This table summarises the maximum shift of a host atom and outward shift of the neighbours of 17 point defects in crystals that contain selenium. Each value comes from a SevenNet-0 calculation run in SevenNet 0.13.0.

| crystal | crystal structure | defect | max. shift of a host atom (Å) | mean outward shift of neighbours (Å) |
|---|---|---|---|---|
| NaCrSe2 | R-3m | Se vacancy, cell of 27 atoms | 0.26 | 0.259 |
| Sc3BiTe3Se2S | – | Te vacancy (next to 3 Sc), sheet, cell of 19 atoms | 0.29 | 0.255 |
| CaSeO4 | I4_1/a | Ca vacancy, cell of 23 atoms | 0.16 | 0.057 |
| MgZn2Cd3Se2S4 | P3m1 | Zn-on-Se antisite (next to 1 Mg and 3 Zn), cell of 36 atoms | 0.05 | 0.037 |
| Bi2Sb2Te2SeS3 | – | Te vacancy (next to 2 Bi and 4 Sb), sheet, cell of 19 atoms | 0.27 | 0.001 |
| Pb6Te2Se3S | P3m1 | S-on-Se antisite (site 1 of 3), cell of 48 atoms | 0.07 | -0.062 |
| Zr2TiSe6 | – | Zr vacancy, sheet, cell of 35 atoms | 0.26 | -0.065 |
| ZnHgTeSe | Pmm2 | Te vacancy, +0.5% biaxial strain in the (100) plane, cell of 31 atoms | 0.79 | -0.088 |
| Zn3Cd2Se4S | R3m | Zn vacancy (site 1 of 3), cell of 29 atoms | 0.27 | -0.122 |
| InSbSe3 | – | In vacancy, sheet, cell of 34 atoms | 0.89 | -0.134 |
| Al2SeS | – | S vacancy, sheet, cell of 35 atoms | 0.30 | -0.150 |
| HfTi2Se6 | – | Hf vacancy, sheet, cell of 35 atoms | 0.21 | -0.155 |
| Cd5Te2SeS2 | R3m | S vacancy (site 1 of 2), cell of 29 atoms | 0.74 | -0.166 |
| Zn2CdSe3 | P3m1 | Cd vacancy, cell of 23 atoms | 0.33 | -0.267 |
| ZnSe | wurtzite | Se vacancy, cell of 35 atoms | 0.70 | -0.272 |
| Ga8Se5S3 | – | Ga vacancy (site 1 of 8), sheet, cell of 31 atoms | 1.32 | -0.308 |
| LiPSe2 | Cc | Se vacancy (2-fold site), +2.4% biaxial strain in the (100) plane, cell of 31 atoms | 1.41 | -0.591 |

Crystals with a larger maximum shift of a host atom generally have a smaller outward shift of the neighbours, although the trend is not without exceptions. For the Te vacancy in Sc3BiTe3Se2S and the Hf vacancy in HfTi2Se6 the pattern is reversed: the Te vacancy in Sc3BiTe3Se2S has the larger maximum shift of a host atom (0.29 Å vs 0.21 Å) but the larger outward shift of the neighbours (0.255 Å vs -0.155 Å). The Se vacancy in NaCrSe2 tops the table for outward shift of the neighbours with 0.259 Å, while the Se vacancy in LiPSe2 comes last with -0.591 Å.